Computed gap between filled and empty levels and maximum shift of a host atom for point defects in crystals that contain selenium

For 10 point defects in crystals that contain selenium I have computed the gap between filled and empty levels and maximum shift of a host atom with PBE+D3(BJ), using GPAW 26.7.0. The results are collected in the table below.

```
crystal    crystal structure                                                                                                 defect  gap between filled and empty levels (eV)  max. shift of a host atom (Å)
GaSe                  P6_3mc                                                             Ga vacancy (site 3 of 4), cell of 47 atoms                                     0.000                          1.198
Ga2SeS                P6_3mc  Se-on-Ga antisite (next to 1 Ga and 3 Se), −1.5% biaxial strain in the (0001) plane, cell of 32 atoms                                     0.000                          1.178
Se                    P3_121                                                                       C interstitial, cell of 28 atoms                                     0.166                          1.068
TiSnSeS3                P3m1                                                              S vacancy (site 3 of 3), cell of 23 atoms                                     0.000                          0.286
Ga4TeSeS2               P3m1                                                                           Se vacancy, cell of 31 atoms                                     0.000                          0.197
SnSeS                   P3m1                                                       Sn-on-S antisite (site 1 of 2), cell of 24 atoms                                     0.000                          0.102
Ga2TeSe                P-6m2                                                                    Se-on-Te antisite, cell of 32 atoms                                     0.187                          0.065
MoSeS                 P6_3mc                                                                            S vacancy, cell of 23 atoms                                     0.151                          0.036
W3MoSe2S6               P3m1                                                       Mo-on-W antisite (site 1 of 3), cell of 36 atoms                                     0.696                          0.006
WMoSe2S2               P-6m2                                                                     Mo-on-W antisite, cell of 24 atoms                                     0.591                          0.005
```

The largest maximum shift of a host atom in the table belongs to the Ga vacancy in GaSe and the smallest to the Mo-on-W antisite in WMoSe2S2. There is a tendency, though not a strict one, for the maximum shift of a host atom to decrease as the gap between filled and empty levels increases.

A counterexample: the C interstitial in Se (gap between filled and empty levels 0.166 eV, maximum shift of a host atom 1.068 Å) and the Sn-on-S antisite in SnSeS (gap between filled and empty levels 0.000 eV, maximum shift of a host atom 0.102 Å). The gap between filled and empty levels of the C interstitial in Se is larger, yet its maximum shift of a host atom is larger. Among the crystals that contain molybdenum, of which there are 3, the maximum shift of a host atom averages 0.016 Å, while among the rest it averages 0.585 Å.